Mean nearest-neighbour distance and density of crystals that contain sulfur

For 11 crystals that contain sulfur, the table gives the mean nearest-neighbour distance and density as SevenNet-0 calculations in SevenNet yield them. The calculations play no part in the mean atomic mass, which the formula already gives.

```
crystal            mean nearest-neighbour distance (Å)  mean atomic mass (u)  density (g/cm³)
Sn4TeSe2S (Pmmm)                                2.9879                    99            5.821
Nd2TeS2 (P-3m1)                                 2.9118                    96            5.478
Cd4TeSeS2 (Amm2)                                2.6315                    90            5.064
LiNbS2 (P6_3/mmc)                               2.5236                    41            4.246
Nd2SO2 (P-3m1)                                  2.5027                    71            6.221
Cr2CdS4 (spinel)                                2.4414                    49            4.153
Sc2SeSO (P6_3mc)                                2.4015                    43            3.962
MnCd2NiS4 (P3m1)                                2.3737                    58            4.375
Zn4As2S (P3m1)                                  2.3467                    63            4.469
AlGaS3 (C2/m)                                   2.3205                    39            3.320
Ga2S3 (Cc)                                      2.2674                    47            3.469
```

At the top of the range in density stands Nd2SO2 with 6.221 g/cm³. At the bottom stands AlGaS3 with 3.320 g/cm³. The table shows a tendency for the mean atomic mass to increase along with the density.

One exception involves LiNbS2 and Ga2S3. Although LiNbS2 has the higher density, with 4.246 g/cm³ against 3.469 g/cm³, its mean atomic mass of 41 u is lower than that of Ga2S3, 47 u. Ga2S3 has heavier atoms than LiNbS2 and is still the less dense crystal. Each atom occupies 22.56 Å³ on average, compared with 16.03 Å³, and this accounts for the difference.